Computed band gap and electron affinity for films with (10-10) faces that contain nitrogen

Calculated with HSE06 in VASP, the band gap and electron affinity of 12 films with (10-10) faces that contain nitrogen are collected in the table below. The crystal structures had been relaxed with PBE before these calculations.

| crystal | crystal structure | film | band gap (eV) | electron affinity (eV) |
|---|---|---|---|---|
| Sc2GaN3(10-10) | P-3m1 | 10.9 Å | 2.0 | 2.9 |
| Sc2InN3(10-10) | P-3m1 | 11.3 Å | 0.9 | 3.3 |
| ScAl2N3(10-10) | P-3m1 | 9.1 Å | 2.2 | 2.6 |
| AlN(10-10) | wurtzite | 8.1 Å | 3.7 | 2.7 |
| Y2Sc4Al3N9(10-10) | – | 8 Å, Y at the surface | 1.1 | 2.4 |
| Sc4Al3Ga2N9(10-10) | – | 8 Å, Ga at the surface | 0.9 | 4.9 |
| Sc2AlN3(10-10) | – | 8 Å, Sc at the surface | 1.6 | 2.8 |
| BN(10-10) | wurtzite | 11.1 Å | 5.2 | 2.1 |
| ScAlN2(10-10) | R-3m | 4.4 Å | 1.0 | 2.9 |
| Lu2Sc4Al3N9(10-10) | – | 8 Å, Lu at the surface | 1.2 | 2.7 |
| InN(10-10) | wurtzite | 15.5 Å | 0.8 | 4.9 |
| B6As2PN3(10-10) | P31m | 13.4 Å | 1.0 | 3.6 |

In general, a larger electron affinity goes with a smaller band gap in this table. Compare Sc2GaN3(10-10) and Y2Sc4Al3N9(10-10). Although the electron affinity of Sc2GaN3(10-10) is larger (2.9 eV against 2.4 eV), its band gap (2.0 eV) is larger than the 1.1 eV of Y2Sc4Al3N9(10-10). Of all entries, BN(10-10) shows the largest band gap and InN(10-10) the smallest, with 5.2 eV and 0.8 eV respectively. Averaged over the 8 crystals that contain scandium, the band gap comes to 1.4 eV. For the others the mean is 2.7 eV.